**Crystals of three elements: maximum zone-centre phonon frequency without LO shift, density and shear modulus**

With PET-OMat-S in UPET 0.3.1, we calculate the maximum zone-centre phonon frequency without LO shift, density and shear modulus of 10 crystals of three elements and list them below.

| crystal | max. phonon at Γ, no LO shift (cm⁻¹) | density (g/cm³) | shear modulus (GPa) |
|---|---|---|---|
| ZrWTe8 (P422) | 200 | 7.1 | 16.75 |
| AgAu4Pd (P-6m2) | 160 | 15.6 | 17.36 |
| TaNb2Co3 (Cm) | 257 | 10.4 | 33.44 |
| GaCu6Sb (Pmm2) | 221 | 8.7 | 35.64 |
| Fe2Co3Au3 (P4mm) | 231 | 13.1 | 48.53 |
| InFe2Co (P4/mmm) | 249 | 8.7 | 53.43 |
| Al4Ni3Rh (Im-3m) | 367 | 6.4 | 55.44 |
| Cr3W2N5 (P-6m2) | 592 | 10.6 | 130.80 |
| ZrV2C3 (I4/mmm) | 703 | 6.0 | 155.42 |
| TaV2N3 (P-6m2) | 642 | 9.5 | 234.49 |

On the whole, the crystals with the higher shear modulus also have the higher maximum zone-centre phonon frequency without LO shift. Fe2Co3Au3 and TaNb2Co3 break the tendency. The shear modulus is higher for Fe2Co3Au3 (48.53 GPa, against 33.44 GPa), while the maximum zone-centre phonon frequency without LO shift is lower for Fe2Co3Au3 (231 cm⁻¹, against 257 cm⁻¹). We find the highest shear modulus for TaV2N3, at 234.49 GPa, and the lowest shear modulus for ZrWTe8, at 16.75 GPa.